**Volume per atom, minimum optical phonon frequency and maximum zone-centre phonon frequency without LO shift for a set of crystals of space group C2 that contain oxygen**

The table lists 13 crystals of space group C2 that contain oxygen with their volume per atom, minimum optical phonon frequency and maximum zone-centre phonon frequency without LO shift, all calculated with MACE-MPA-0 in MACE 0.3.16.

\begin{tabular}{lrrr}
\hline
crystal & volume per atom (Å³) & min. optical phonon at Γ (cm⁻¹) & max. phonon at Γ, no LO shift (cm⁻¹) \\
\hline
SrCdAg4O4 & 19.2 & 39.2 & 480.6 \\
SiGe2PbO8 & 16.8 & 72.6 & 983.3 \\
Si3C2O10 & 15.6 & 61.3 & 1183.9 \\
GePb2O6 & 13.8 & 65.1 & 685.5 \\
CdSi2PbO7 & 13.1 & 59.8 & 1037.5 \\
TiSi2CO8 & 12.8 & 72.7 & 1086.5 \\
MgZn5O6 & 12.4 & 110.6 & 518.3 \\
CaZrTa2O8 & 12.1 & 96.1 & 791.5 \\
HfZnSi2O7 & 11.9 & -29.4 & 1067.5 \\
LuScTa2O8 & 11.7 & 101.2 & 791.2 \\
Li4TaSbO6 & 10.9 & -113.7 & 656.6 \\
Li4NbSbO6 & 10.8 & -105.9 & 595.0 \\
Li4VSbO6 & 9.7 & 127.7 & 584.4 \\
\hline
\end{tabular}

No crystal here has a minimum optical phonon frequency above that of Li4VSbO6, which is 127.7 cm⁻¹, and none has one below that of Li4TaSbO6, which is −113.7 cm⁻¹. There is no clear connection here between the minimum optical phonon frequency and the maximum zone-centre phonon frequency without LO shift.

Imaginary phonon frequencies are listed here with a minus sign. So a negative number in the table means the structure cannot be stable in this form.